## Calculated Young's modulus, volume per atom, elastic constant C33 and elastic constant C11 of crystals of space group R3 that contain sulfur

For 10 crystals of space group R3 that contain sulfur we compute the Young's modulus, volume per atom, elastic constant C33 and elastic constant C11 with MACE-MPA-0, using MACE, and collect the results in the table below.

| crystal | Young's modulus (GPa) | volume per atom (Å³) | C33 (GPa) | C11 (GPa) |
|---|---|---|---|---|
| NaLiNbSbS6 | 28.4 | 24.57 | 31.1 | 66.9 |
| MgHgSi2S6 | 77.9 | 19.30 | 77.5 | 167.3 |
| LiCuBi2S6 | 36.0 | 21.72 | 77.7 | 79.9 |
| Mg2TiGeS6 | 51.3 | 19.51 | 95.9 | 100.0 |
| Zn5CdSe4S2 | 63.3 | 23.52 | 104.9 | 90.2 |
| GaIn3S6 | 58.2 | 21.65 | 114.2 | 118.5 |
| MgZn5S6 | 74.6 | 20.73 | 118.0 | 107.0 |
| AlGa3S6 | 64.2 | 18.54 | 146.8 | 141.1 |
| ScAl2GaS6 | 94.3 | 18.72 | 147.6 | 145.6 |
| Ni4P3S5 | 151.1 | 14.60 | 180.8 | 176.8 |

For the elastic constant C33, Ni4P3S5 marks the upper end of the table at 180.8 GPa, and NaLiNbSbS6 marks the lower end at 31.1 GPa. Crystals with a higher Young's modulus mostly have a higher elastic constant C33 as well. One exception concerns MgHgSi2S6 and GaIn3S6: MgHgSi2S6 has the higher Young's modulus, 77.9 GPa compared with 58.2 GPa, but its elastic constant C33, 77.5 GPa, is lower than the 114.2 GPa of GaIn3S6. Averaged over the 3 crystals that contain gallium, the elastic constant C33 is 136.2 GPa. For the rest of the table it is 98.0 GPa.